**Crystals of space group Pm-3: lattice parameter a and density**

We look at the lattice parameter a and density of 6 crystals of space group Pm-3. The numbers are calculated, not measured. The method is MS2, and the program is VASP. Unlike the other columns, the mean atomic mass is not computed. It is taken from the formula.

\begin{tabular}{lrrr}
\hline
crystal & mean atomic mass (u) & a (Å) & density (g/cm³) \\
\hline
V6FeNi & 52.52 & 4.6193 & 7.079 \\
Nb6CoCu & 84.99 & 5.0815 & 8.605 \\
V6FeAu & 69.81 & 4.7200 & 8.819 \\
Nb6InSn & 98.87 & 5.2769 & 8.939 \\
CoCuMo6 & 87.27 & 4.8577 & 10.114 \\
Ta6SnSb & 165.77 & 5.2486 & 15.230 \\
\hline
\end{tabular}

A higher mean atomic mass usually means a larger lattice parameter a in this table. The link is a tendency, not an exact one. An exception appears with CoCuMo6 and Nb6CoCu. Of the two, CoCuMo6 has the higher mean atomic mass: 87.27 u versus 84.99 u. Its lattice parameter a, however, is smaller: 4.8577 Å versus 5.0815 Å.